## Net spin moment per atom and density of states near the Fermi level of films that contain copper

The table gives calculated values of the net spin moment per atom and density of states near the Fermi level for 9 films that contain copper. The calculations were done in SIESTA with PBE. The crystal structures used here had been relaxed beforehand with a different method, PBEsol.

```
crystal	crystal structure	film	net moment per atom (μB)	DOS within 0.2 eV of the Fermi level (states/eV per atom)
Co3Cu2(001)	C2/m	7.9 Å	1.0	1.01
CoCu3(001)	C2/c	7.0 Å	0.4	0.84
CoNiCu(110)	I4mm	8.7 Å	0.8	0.98
Co2Cu(001)	P2/m	6.1 Å	1.2	0.96
NiCuO4(110)	Imma	7.9 Å	0.1	0.63
Co2NiCu(100)	I4/mmm	5.1 Å	1.1	1.44
TaCo2Cu(11-20)	P3m1	4.0 Å	0.8	0.97
MgCuO2(100)	Pmn2_1	5.0 Å	0.2	0.46
CsCuBrCl2(100)	Cmcm	10.8 Å	0.1	0.80
```

There is a general tendency for the net spin moment per atom and the density of states near the Fermi level to rise together, so a larger net spin moment per atom usually comes with a higher density of states near the Fermi level. Co2Cu(001) and Co3Cu2(001) go against this tendency. Co2Cu(001) has the larger net spin moment per atom of the two (1.2 μB against 1.0 μB), but its density of states near the Fermi level (0.96 states/eV per atom) is lower than that of Co3Cu2(001) (1.01 states/eV per atom). For the crystals that contain cobalt, 6 in total, the mean net spin moment per atom is 0.9 μB. For the rest it is 0.1 μB.